We calculated the work function and density of states near the Fermi level of 16 films with (11-20) faces with LDA, running the calculations in CP2K 2026.2. The table gathers the results. Before these calculations, the crystal structures had been relaxed with a different method, PBE.

| crystal | crystal structure | film | work function (eV) | DOS within 0.2 eV of the Fermi level (states/eV per atom) |
|---|---|---|---|---|
| Sb(11-20) | R-3m | 8.8 Å | 4.59 | 0.2 |
| CaSi2(11-20) | CdI2 type | 9.7 Å | 4.21 | 0.3 |
| Zr4C3N(11-20) | R-3m | 6.6 Å | 3.43 | 0.4 |
| Ti4CN3(11-20) | R-3m | 4.5 Å | 3.88 | 0.4 |
| In3NiAg(11-20) | P3m1 | 7.0 Å | 4.47 | 0.5 |
| MnCrTe2(11-20) | P-3m1 | 8.4 Å | 4.43 | 0.6 |
| MoN(11-20) | P6_3/mmc | 5.7 Å | 4.69 | 0.6 |
| Ti2AlN(11-20) | P6_3/mmc | 7.5 Å | 3.40 | 0.7 |
| ZrTiGe2(11-20) | P-6m2 | 7.9 Å | 4.32 | 0.7 |
| Ti4InSbC2(11-20) | P-6m2 | 4.8 Å | 4.18 | 0.7 |
| AlInBi2(11-20) | R-3m | 6.4 Å | 4.32 | 0.8 |
| CoAgAs2(11-20) | P-3m1 | 7.6 Å | 4.99 | 0.8 |
| AlNi(11-20) | R-3m | 4.1 Å | 4.38 | 0.9 |
| FeNi(11-20) | R-3m | 5.0 Å | 4.21 | 1.1 |
| InNi4Sb(11-20) | P-6m2 | 4.3 Å | 4.69 | 1.2 |
| Ti(11-20) | P6/mmm | 9.1 Å | 4.35 | 1.6 |

The density of states near the Fermi level and the work function do not follow each other in any clear way across these crystals. For density of states near the Fermi level, the table runs from 0.2 states/eV per atom for Sb(11-20) up to 1.6 states/eV per atom for Ti(11-20).